**A computational survey of refractive index, volume per atom and birefringence in crystals of space group R3**

This table lists 6 crystals of space group R3 together with their refractive index, volume per atom and birefringence, each computed with PBE as implemented in the unnamed code.

```
crystal     long-wavelength refractive index  volume per atom (Å³)  birefringence, extraordinary less ordinary index
Sc2AlN3                                 2.55                 12.59                                              0.12
Al3GaS6                                 2.83                 17.83                                              0.04
Sc3Al2GaN6                              2.47                 12.75                                             -0.01
Li2ZrTeO6                               2.10                 11.05                                              0.06
AlGa2N3                                 2.33                 11.38                                              0.04
Al2GaInO6                               2.02                 10.11                                             -0.05
```

In broad terms, the refractive index tends to be higher where the volume per atom is larger. Sc3Al2GaN6 and Sc2AlN3 run counter to this tendency. The volume per atom of Sc3Al2GaN6 (12.75 Å³) exceeds that of Sc2AlN3 (12.59 Å³), whereas the refractive index of Sc3Al2GaN6 (2.47) is lower than that of Sc2AlN3 (2.55). Values of the volume per atom range from 10.11 Å³ for Al2GaInO6 to 17.83 Å³ for Al3GaS6.